This table holds 16 point defects in crystals that contain tantalum. For each one it gives the distance to the site's neighbours and density of states near the Fermi level, as calculated with PBEsol in VASP 6.6.1.

| crystal | crystal structure | defect | mean distance to neighbours (Å) | DOS within 0.4 eV of the Fermi level (states/eV per atom) |
|---|---|---|---|---|
| Sr2TiTaO6 | I4/m | Zr-doped, cell of 40 atoms | 2.070 | 0.192 |
| Ta3AlC2 | P6_3/mmc | Nb-doped, cell of 48 atoms | 2.213 | 0.203 |
| ZrTaB4 | P6/mmm | Mo-doped, cell of 24 atoms | 2.479 | 0.279 |
| HfTa2Nb3N6 | Amm2 | Zr-doped, cell of 24 atoms | 2.256 | 0.290 |
| TaNbN2 | P-3m1 | 4.17% O | 2.265 | 0.291 |
| TaMoN2 | P3m1 | Nb-doped, cell of 32 atoms | 2.213 | 0.304 |
| Zr3TaAl2C2 | P3m1 | O-doped, cell of 32 atoms | 2.269 | 0.364 |
| TaNb5C6 | R32 | B-doped, cell of 24 atoms | 2.199 | 0.416 |
| Ti2TaWN4 | P3m1 | C-doped, cell of 32 atoms | 2.171 | 0.420 |
| TaNbCN | P3m1 | S-doped, cell of 36 atoms | 2.350 | 0.448 |
| Ta2VWP4 | P3m1 | 25% Se | 2.590 | 0.462 |
| TiTaSi2 | P-6m2 | 25% Zr | 2.830 | 0.516 |
| Ti3TaSi3Ge | Pmm2 | 16.7% Zr, −1.2% biaxial strain in the (001) plane | 2.827 | 0.552 |
| Ta2Si | I4/mcm | 25% Hf | 3.036 | 0.559 |
| Ti3TaSi4 | Pmmm | 8.33% Zr | 2.824 | 0.586 |
| TiTa2Co9 | P4/mmm | 5.56% Ni | 2.504 | 1.126 |

The distance to the site's neighbours ranges from 2.070 Å for Zr-doped Sr2TiTaO6 to 3.036 Å for Ta2Si with 25% Hf. Crystals with a larger distance to the site's neighbours mostly have a higher density of states near the Fermi level as well. There are exceptions.

Compare Mo-doped ZrTaB4 and C-doped Ti2TaWN4: distance to the site's neighbours 2.479 Å and 2.171 Å, density of states near the Fermi level 0.279 states/eV per atom and 0.420 states/eV per atom. Here the crystal with the larger distance to the site's neighbours has the lower density of states near the Fermi level, against the trend. TiTaSi2 with 25% Zr and TiTa2Co9 with 5.56% Ni also break the trend. The distance to the site's neighbours of TiTaSi2 with 25% Zr is larger, at 2.830 Å against 2.504 Å. But the density of states near the Fermi level of TiTaSi2 with 25% Zr is lower, at 0.516 states/eV per atom against 1.126 states/eV per atom. Compare Mo-doped ZrTaB4 with TiTa2Co9 with 5.56% Ni. Their distance to the site's neighbours is close, 2.479 Å and 2.504 Å. But the density of states near the Fermi level is 0.279 states/eV per atom for Mo-doped ZrTaB4 and 1.126 states/eV per atom for TiTa2Co9 with 5.56% Ni. Split the table in two. The 4 crystals that contain silicon have a mean distance to the site's neighbours of 2.879 Å. The remaining ones average 2.298 Å.